### Films with (11-20) faces: density of states near the Fermi level and work function

I ran PBE calculations in CP2K for 12 films with (11-20) faces. The table gives their density of states near the Fermi level and work function. The geometries come from an earlier relaxation with PBEsol. That is not the method behind the values here.

```
crystal           crystal structure                    film  DOS within 0.2 eV of the Fermi level (states/eV per atom)  work function (eV)
NbMoB4(11-20)                P6/mmm                   4.6 Å                                                        0.2                 5.2
LiNiSeS(11-20)                 P3m1                   5.2 Å                                                        0.7                 4.8
MoP(11-20)                  WC type                   9.6 Å                                                        0.9                 4.7
Al6NiPt3(11-20)                P3m1                   4.2 Å                                                        0.6                 4.7
TaNb3Mo2(11-20)               P-3m1                   4.6 Å                                                        1.3                 4.5
Ti3Al2(11-20)                     –  7 Å, Al at the surface                                                        0.9                 4.4
AgSbTe2(11-20)                 R-3m                   8.6 Å                                                        0.2                 4.3
TaNbC2(11-20)                  R-3m                   6.3 Å                                                        0.4                 4.2
RuW(11-20)                     R-3m                   4.1 Å                                                        1.0                 4.1
Ta2CS(11-20)                   R-3m                  11.3 Å                                                        0.5                 4.0
Zr2SnC(11-20)              P6_3/mmc                   8.4 Å                                                        0.5                 3.5
ZrTi2NbN4(11-20)                R3m                   6.1 Å                                                        0.5                 3.1
```

NbMoB4(11-20) comes out with the largest work function, 5.2 eV. At the other end is ZrTi2NbN4(11-20), with 3.1 eV. Knowing the work function of a crystal here tells you little about its density of states near the Fermi level. The 3 crystals that contain molybdenum have a mean work function of 4.8 eV. The others average 4.1 eV.